Outward shift of the neighbours and maximum shift of a host atom for a set of point defects in crystals that contain germanium

The values in the table below are the outward shift of the neighbours and maximum shift of a host atom of 10 point defects in crystals that contain germanium, calculated with MACE-MPA-0 using MACE 0.3.16.

```
crystal    crystal structure                                                                                       defect  mean outward shift of neighbours (Å)  max. shift of a host atom (Å)
SiGe7                   Amm2                                            Si-on-Ge antisite (site 2 of 5), cell of 32 atoms                                 -0.05                           0.05
Ge3C                   P-6m2                                                   Ge vacancy (site 3 of 3), cell of 31 atoms                                 -0.45                           0.48
SiGeO4              P2_12_12                                                                 Si vacancy, cell of 23 atoms                                  0.11                           0.22
Si7Ge                  P-43m                                                                 Ge vacancy, cell of 31 atoms                                 -0.31                           0.31
Si3Ge                   Imm2  Si vacancy (next to 1 Ge and 3 Si), +1% biaxial strain in the (010) plane, cell of 31 atoms                                  0.18                           0.80
SiGe3                   P3m1                                            Si-on-Ge antisite (site 3 of 6), cell of 32 atoms                                 -0.04                           0.05
Mg2TiGeO6                 R3                                            Ge-on-Mg antisite (site 1 of 2), cell of 40 atoms                                 -0.11                           0.15
SiGeN2O                   Cc                                          N vacancy (next to 2 Ge and 1 Si), cell of 29 atoms                                 -0.15                           0.22
Si3Ge5                  P3m1                                            Ge-on-Si antisite (site 3 of 3), cell of 32 atoms                                  0.03                           0.04
SiGeSn2C4              P-4m2                                                          Ge-on-Si antisite, cell of 32 atoms                                  0.07                           0.08
```

As far as this table goes, the maximum shift of a host atom shows no clear dependence on the outward shift of the neighbours. Of all the crystals in the table, the Si vacancy in Si3Ge has the largest outward shift of the neighbours, at 0.18 Å, while the Ge vacancy in Ge3C has the smallest, at -0.45 Å.